This table lists 10 sheets that contain tin. For each one it gives the minimum direct gap and mean nearest-neighbour distance. All values were calculated with r2SCAN in the unnamed code.

| crystal | minimum direct gap (eV) | mean nearest-neighbour distance (Å) |
|---|---|---|
| Sn2AsPCl2 | 1.930 | 2.41 |
| Sn2SbPCl2 | 1.105 | 2.44 |
| Hf3SnS8 | 0.518 | 2.55 |
| Sn2PNCl2 | 0.959 | 2.23 |
| ZrSnS4 | 1.245 | 2.56 |
| MgSnO2 | 3.486 | 2.04 |
| ZnSn2O3 | 2.544 | 2.10 |
| Zr3SnS8 | 0.449 | 2.57 |
| SiSnSe3S | 0.937 | 2.46 |
| Sn2BiPCl2 | 0.661 | 2.45 |

Which crystal has the largest minimum direct gap? That's MgSnO2, at 3.486 eV. The smallest belongs to Zr3SnS8, at 0.449 eV. The minimum direct gap and the mean nearest-neighbour distance mostly pull in opposite directions. The crystals with the larger minimum direct gap tend to have the smaller mean nearest-neighbour distance. But look at ZrSnS4 and Sn2BiPCl2. ZrSnS4 has the larger minimum direct gap, 1.245 eV against 0.661 eV. Yet its mean nearest-neighbour distance is larger: 2.56 Å against 2.45 Å. Now group them. Crystals that contain sulfur: 4 of them, mean minimum direct gap 0.787 eV. All the others: mean minimum direct gap 1.781 eV.